Comparison of crystals that contain mercury by calculated formation energy, density and volume per atom

Listed below are the formation energy, density and volume per atom of 11 crystals that contain mercury, as calculated with PBE+D3(BJ) in GPAW 26.7.0.

```
crystal             formation energy (eV/atom)  density (g/cm³)  volume per atom (Å³)
Zn2HgBiP (P4mm)                         0.1289             7.86                 24.15
HgSnSe3 (P3m1)                         -0.1876             7.35                 25.12
CuHgCl4 (P-4m2)                        -0.5806             4.40                 25.51
ZnHgSe2 (P6_3mc)                       -0.3897             6.79                 25.91
Hg3Bi2S2Cl8 (C2/m)                     -0.8618             5.66                 26.74
AgHgIBr (P3m1)                         -0.2566             7.24                 29.56
Zn2HgTe3 (P6_3mc)                      -0.2650             6.54                 30.24
CdHgTeSe (Pmm2)                        -0.2893             6.79                 31.75
ZnHg2Te3 (P3m1)                        -0.1857             7.21                 32.62
ZnHgSbI (P3m1)                         -0.1829             6.42                 33.26
ZnHgBiI (P3m1)                         -0.1116             7.05                 35.43
```

The highest density in the table is found for Zn2HgBiP (7.86 g/cm³), and the lowest density for CuHgCl4 (4.40 g/cm³). A broad positive relation between formation energy and density is seen: the crystals with a higher formation energy mostly show a higher density. The tendency does not hold for ZnHgSbI and AgHgIBr. With a formation energy of -0.1829 eV/atom, ZnHgSbI exceeds AgHgIBr (-0.2566 eV/atom), but its density, 6.42 g/cm³, is lower than that of AgHgIBr, 7.24 g/cm³.